We ran PBEsol calculations in VASP 6.6.1 for 16 elemental crystals. The table shows the resulting minimum optical phonon frequency and Grüneisen parameter.

```
crystal        min. optical phonon at Γ (cm⁻¹)  Grüneisen parameter at 300 K
Si (Cmcm)                                   55                          0.17
Ir (hcp)                                   125                          2.54
Cu (R-3m)                                  100                          2.03
P (R-3m)                                   254                          0.91
Sr (hcp)                                    41                          0.98
B (R-3m)                                   489                          0.88
Sn (Cmcm)                                   17                          0.33
Au (hcp)                                    39                          3.19
Nb (Fd-3m)                                 120                          1.47
Au (P6_3/mmc)                               29                          3.20
Ge (Cmcm)                                   33                          0.57
Ir (R-3m)                                  102                          2.51
Be (hcp)                                   472                          1.13
Ca (P6_3/mmc)                               45                          1.03
Te (P3_121)                                 80                          1.13
Ti (P6/mmm)                                138                          1.25
```

The Grüneisen parameter and the minimum optical phonon frequency show no clear relation in this table.